Minimum direct gap and ionisation energy across films that contain magnesium

This table gathers the minimum direct gap and ionisation energy of 6 films that contain magnesium, all computed at the HSE06 level with the unnamed code. The atomic positions and cell shapes come from a prior relaxation at the r2SCAN level.

| crystal | crystal structure | film | minimum direct gap (eV) | ionisation energy (eV) |
|---|---|---|---|---|
| Li2MgZrO4(100) | I-4m2 | 8.4 Å | 5.2 | 6.3 |
| MgMoN2(11-20) | P6_3/mmc | 5.8 Å | 0.4 | 3.5 |
| Mg2Ge(110) | antifluorite | 9.0 Å | 0.8 | 4.0 |
| MgZn2N2(11-20) | P-3m1 | 6.6 Å | 1.9 | 5.0 |
| MgGa2SiN4(100) | I-42m | 11.4 Å | 1.1 | 6.6 |
| MgZn2Cd2Te5(11-20) | R3m | 8.9 Å | 2.6 | 5.9 |

Crystals with a larger minimum direct gap tend, on the whole, to have a higher ionisation energy as well. The trend fails for MgZn2Cd2Te5(11-20) against MgGa2SiN4(100): MgZn2Cd2Te5(11-20) leads in minimum direct gap (2.6 eV against 1.1 eV), but its ionisation energy is lower (5.9 eV against 6.6 eV). Of all the entries, MgGa2SiN4(100) shows the highest ionisation energy and MgMoN2(11-20) the lowest: 6.6 eV against 3.5 eV.